## Results for crystals of space group P4/mmm: maximum atomic spin moment and degree of spin polarisation near the Fermi level

Here we turn to 12 crystals of space group P4/mmm. Their maximum atomic spin moment and degree of spin polarisation near the Fermi level, as listed in the table, come from calculations with PBE performed in GPAW 26.7.0. Geometries were taken from an earlier relaxation with PBEsol. The mean atomic mass is not a calculated result. It follows directly from the chemical formula.

```
crystal,max. spin moment of an atom (μB),mean atomic mass (u),degree of spin polarisation (%)
Al3CoCu2,0.50,44,15
MnFe6Pt,2.40,73,16
BaTi2Sb2S,0.52,85,25
MnFeNi6,3.15,58,32
Fe4Ni3Pt,2.63,74,34
Fe6CoPt,2.71,74,35
Mn6GeSnC2,1.07,54,39
MnCu3N,2.90,52,52
Fe6PdPt,2.67,80,58
NbFeSn2O6,2.36,48,62
Mn5Co4Ni,3.06,57,62
Ni6PdPt,0.78,82,69
```

No crystal in the table exceeds Ni6PdPt in degree of spin polarisation near the Fermi level (69 %), and none falls below Al3CoCu2 (15 %). The maximum atomic spin moment gives little indication of the degree of spin polarisation near the Fermi level here. Consider Fe6CoPt and Fe6PdPt. Their maximum atomic spin moment is practically the same, 2.71 μB against 2.67 μB, but their degree of spin polarisation near the Fermi level is not, at 35 % against 58 %.